# Crystals of space group Fm-3m compared by density, density of states near the Fermi level, mean nearest-neighbour distance and formation energy

For this exercise we calculated the density, density of states near the Fermi level, mean nearest-neighbour distance and formation energy of 12 crystals of space group Fm-3m with PBEsol, using VASP, and collected the results in the table.

| crystal | density (g/cm³) | DOS within 0.2 eV of the Fermi level (states/eV per atom) | mean nearest-neighbour distance (Å) | formation energy (eV/atom) |
|---|---|---|---|---|
| CaZrTi2O6 | 4.80 | 0.5 | 2.069 | -2.85 |
| RbLaV2O6 | 6.22 | 0.3 | 2.076 | -2.69 |
| Ba2VSbO6 | 6.83 | 0.6 | 2.184 | -2.39 |
| TaFeSn2O6 | 7.58 | 0.2 | 2.145 | -1.71 |
| InRePb2O6 | 10.01 | 0.3 | 2.152 | -1.33 |
| LaYTi2Se6 | 5.72 | 0.5 | 2.639 | -1.17 |
| K2AgWCl6 | 3.83 | 1.3 | 2.648 | -1.03 |
| HfTaIr6 | 21.15 | 0.5 | 2.759 | -0.76 |
| Li3Ga | 2.42 | 0.4 | 2.721 | -0.21 |
| TiCu3 | 7.94 | 0.8 | 2.530 | -0.07 |
| Ca3Al | 2.03 | 0.7 | 3.393 | -0.06 |
| FeCoNi6 | 9.24 | 1.2 | 2.457 | -0.03 |

The formation energy is highest for FeCoNi6, at -0.03 eV/atom, and lowest for CaZrTi2O6, at -2.85 eV/atom. In most cases, the crystal with the larger mean nearest-neighbour distance also has the higher formation energy. The tendency does not hold for HfTaIr6 and FeCoNi6. The mean nearest-neighbour distance of HfTaIr6 is larger, 2.759 Å against 2.457 Å, but its formation energy, -0.76 eV/atom, is lower than that of FeCoNi6, -0.03 eV/atom. Split the table into the 5 crystals that contain oxygen and the rest. The mean formation energy is -2.19 eV/atom in the first group and -0.48 eV/atom in the second.